We calculated the minimum direct gaps of 9 crystals that contain oxygen with PBEsol, using FLEUR MaX-R8.1. The table collects the results. All structures were first relaxed with PBE. The calculations here then started from them. Mean atomic mass comes straight from the formula, not from the calculations.

| crystal | structure | minimum direct gap (eV) | mean atomic mass (u) |
|---|---|---|---|
| HfO2 | Pnma | 3.35 | 70.16 |
| LaTiTaO6 | P312 | 3.51 | 51.52 |
| Sr2ZrSnO6 | P4/mbm | 2.64 | 48.12 |
| TaAlO4 | I-4m2 | 2.52 | 45.32 |
| In2Ge2O7 | C2/m | 1.69 | 44.26 |
| ZrO2 | P4_2/mnm | 3.50 | 41.07 |
| Ga2O3 | R-3c | 2.59 | 37.49 |
| SrTiO3 | P4mm | 2.33 | 36.70 |
| MgZn3O4 | Pm | 1.17 | 35.56 |

The minimum direct gap ranges from 1.17 eV for MgZn3O4 up to 3.51 eV for LaTiTaO6. Crystals with a larger minimum direct gap mostly have a higher mean atomic mass too. ZrO2 and Sr2ZrSnO6 go against this. ZrO2 has the larger minimum direct gap, 3.50 eV to 2.64 eV, while its mean atomic mass of 41.07 u is lower than the 48.12 u of Sr2ZrSnO6.